# Density and volume per atom of crystals of two elements

The table lists density and volume per atom for 10 crystals of two elements, calculated with PBE in VASP.

| crystal | structure | density (g/cm³) | volume per atom (Å³) |
|---|---|---|---|
| Mn3B4 | Immm | 6.2 | 8.01 |
| RhO | CsCl type | 9.4 | 10.50 |
| Ti2C | Pnnm | 4.5 | 13.24 |
| WGe | I-4m2 | 12.4 | 17.16 |
| BaMn3 | Cu3Au type | 6.0 | 20.87 |
| Zn3Bi2 | P4mm | 8.4 | 24.32 |
| Si3Sn4 | C2 | 5.2 | 25.68 |
| InSe | C2 | 5.9 | 27.11 |
| Ca2Se | cubic Laves | 2.7 | 32.09 |
| SiBr5 | P-43m | 2.7 | 44.62 |

Where the volume per atom is larger, the density is usually lower. Counterexample: WGe, volume per atom 17.16 Å³, density 12.4 g/cm³, against Mn3B4, volume per atom 8.01 Å³, density 6.2 g/cm³. The volume per atom is larger for WGe, the density higher. Density is mean atomic mass divided by volume per atom. For WGe the volume per atom is larger than for Mn3B4, yet the mean atomic mass is 128.2 u against 29.7 u. The heavier atoms are why WGe ends up denser.

Volumes from PBE tend to come out slightly larger than measured ones, which makes the densities slightly too low.